### Values of Debye temperature, maximum zone-centre phonon frequency without LO shift and longitudinal speed of sound for crystals of space group R3m

For 15 crystals of space group R3m, the Debye temperature, maximum zone-centre phonon frequency without LO shift and longitudinal speed of sound were computed with SevenNet-l3i5+D3(BJ) using SevenNet 0.13.0, and the results are given in the table.

\begin{tabular}{lrrr}
\hline
crystal & elastic Debye temperature (K) & max. phonon at Γ, no LO shift (cm⁻¹) & longitudinal speed of sound (km/s) \\
\hline
MgHgTeSe & 151.8 & 262.1 & 3.15 \\
ZnHgTeSe & 155.3 & 200.2 & 3.12 \\
ZnHgSeS & 170.2 & 273.8 & 3.39 \\
Zn3Cd2Te5 & 170.2 & 182.8 & 3.34 \\
Ga3In4As7 & 238.7 & 236.6 & 4.08 \\
LuScNi2Sb2 & 277.3 & 230.8 & 4.58 \\
ScInCdO4 & 347.6 & 577.1 & 5.69 \\
ScZnTlO4 & 350.2 & 581.7 & 5.33 \\
LuScO3 & 423.8 & 602.5 & 5.97 \\
ScZnInO4 & 435.3 & 602.3 & 6.28 \\
ScInO3 & 457.7 & 573.5 & 6.51 \\
AlAsO3 & 525.4 & 760.6 & 6.58 \\
Ti2Si3C5 & 554.2 & 894.0 & 8.00 \\
ZnSiN2 & 641.5 & 1045.5 & 8.03 \\
Si4SnC5 & 760.9 & 909.8 & 9.31 \\
\hline
\end{tabular}

In most cases, a crystal with a higher maximum zone-centre phonon frequency without LO shift than another also has the higher longitudinal speed of sound of the two. The tendency does not hold for MgHgTeSe and LuScNi2Sb2: MgHgTeSe has the higher maximum zone-centre phonon frequency without LO shift of the two, 262.1 cm⁻¹ against 230.8 cm⁻¹, but its longitudinal speed of sound, 3.15 km/s, is lower than that of LuScNi2Sb2, 4.58 km/s. Taken as a group, the 3 crystals that contain silicon average 949.8 cm⁻¹ in maximum zone-centre phonon frequency without LO shift. The others average 423.7 cm⁻¹.